Calculated minimum direct gaps of crystals that contain phosphorus

Table contents: minimum direct gaps of 6 crystals that contain phosphorus, from G0W0@PBE calculations performed with VASP 6.6.1. The calculations used structures relaxed at the rev-vdW-DF2 level. Mean atomic mass is determined by the formula and was not computed.

| crystal | minimum direct gap (eV) | mean atomic mass (u) |
|---|---|---|
| B3PN2 (Cm) | 2.6 | 15.24 |
| AlB3PN3 (Imm2) | 3.1 | 16.55 |
| GaP (P-6m2) | 1.7 | 50.35 |
| In2PCl (P-6m2) | 1.1 | 74.02 |
| PtSnP2Se6 (C2) | 1.3 | 84.96 |
| GePbPBr (Pmn2_1) | 1.3 | 97.68 |

A higher mean atomic mass is mostly accompanied by a smaller minimum direct gap. GePbPBr deviates from this trend: its mean atomic mass (97.68 u) exceeds that of In2PCl (74.02 u), yet its minimum direct gap (1.3 eV) is larger than that of In2PCl (1.1 eV). The largest minimum direct gap is found for AlB3PN3, the smallest minimum direct gap for In2PCl.